Films with (100) faces that contain boron: density of states near the Fermi level and mean nearest-neighbour distance

The table below collects the density of states near the Fermi level and mean nearest-neighbour distance of 11 films with (100) faces that contain boron, all of them calculated with PBE in VASP.

| crystal | crystal structure | film | DOS within 0.2 eV of the Fermi level (states/eV per atom) | mean nearest-neighbour distance (Å) |
|---|---|---|---|---|
| Co2MoB4(100) | Immm | 6.0 Å | 0.507 | 1.92 |
| YFe2B2(100) | I4/mmm | 3.6 Å | 0.725 | 2.02 |
| Co2NiB3(100) | – | 8 Å, Ni at the surface | 0.436 | 1.93 |
| YNi2B2C(100) | I4/mmm | 7.1 Å | 0.492 | 1.83 |
| CoB(100) | Pnma | 7.7 Å | 0.734 | 1.93 |
| LaNiBN(100) | P4/nmm | 5.6 Å | 0.527 | 1.84 |
| LaNi2B2C(100) | I4/mmm | 7.6 Å | 0.396 | 1.87 |
| LuNi2B2C(100) | I4/mmm | 3.5 Å | 0.528 | 1.81 |
| OsB2(100) | Pmmn | 4.3 Å | 0.428 | 1.88 |
| Mo3B2(100) | P4/mbm | 9.0 Å | 0.483 | 2.12 |
| MnCo2B3(100) | – | 8 Å, Mn at the surface | 0.504 | 1.93 |

The mean nearest-neighbour distance and the density of states near the Fermi level of these crystals do not appear to be related in any clear way. Co2MoB4(100), with a mean nearest-neighbour distance of 1.92 Å, and CoB(100), with 1.93 Å, are hardly to be told apart by this measure, but their densities of states near the Fermi level, 0.507 states/eV per atom and 0.734 states/eV per atom, are clearly different. Of the crystals listed, CoB(100) has the highest density of states near the Fermi level, 0.734 states/eV per atom, and LaNi2B2C(100) the lowest, at 0.396 states/eV per atom.